The entries of the following table give the maximum instantaneous d-shell moment and maximum lasting d-shell moment of 21 crystals of space group Cmmm that contain oxygen, as computed with PBEsol+DMFT in w2dynamics 1.1.5 on the bands of Quantum ESPRESSO 7.5. The geometries were taken from an earlier relaxation with r2SCAN. DMFT describes the paramagnet at 600 K. The column for the mean atomic mass requires no calculation, as its values are determined by the chemical formula alone.

```
crystal      mean atomic mass (u)  max. instantaneous moment of a d shell (μB)  max. lasting moment of a d shell (μB)
BaCr3O4                      44.7                                         3.92                                    3.9
Ta2NiO6                      57.4                                         1.90                                    1.9
SrNi2O3                      42.2                                         1.86                                    1.8
Sr4WMoO8                     54.2                                         2.27                                    1.7
RuGeO4                       39.6                                         2.06                                    1.7
Ta2PdO6                      62.7                                         1.68                                    1.6
TaMoO4                       56.8                                         1.95                                    1.1
LuMoO4                       55.8                                         1.65                                    0.9
Hf3NbO8                      63.0                                         1.48                                    0.9
Ta2CuO6                      57.9                                         0.98                                    0.9
InMoO4                       45.8                                         1.65                                    0.9
RuSiO4                       32.2                                         1.74                                    0.9
SrCu2O3                      43.8                                         0.92                                    0.8
Sr3Ca3V4O14                  33.8                                         1.63                                    0.6
SrCu3O4                      42.8                                         0.91                                    0.5
BaCu3O4                      49.0                                         0.91                                    0.5
Sr2Cu3O5                     44.6                                         0.91                                    0.3
GaMoO4                       38.3                                         1.59                                    0.2
ZrTi2O                       50.7                                         1.59                                    0.1
V4C3O                        32.0                                         1.76                                    0.1
Hf3TiO8                      59.3                                         1.14                                    0.0
```

Sorting the crystals by maximum instantaneous d-shell moment reveals a general tendency for the maximum lasting d-shell moment to be larger where the maximum instantaneous d-shell moment is larger. Comparing V4C3O with Ta2CuO6 shows a departure from the tendency: V4C3O has the larger maximum instantaneous d-shell moment (1.76 μB versus 0.98 μB) but the smaller maximum lasting d-shell moment (0.1 μB versus 0.9 μB). Of the crystals listed, BaCr3O4 has the largest maximum lasting d-shell moment (3.9 μB), while the smallest maximum lasting d-shell moment belongs to Hf3TiO8 (0.0 μB).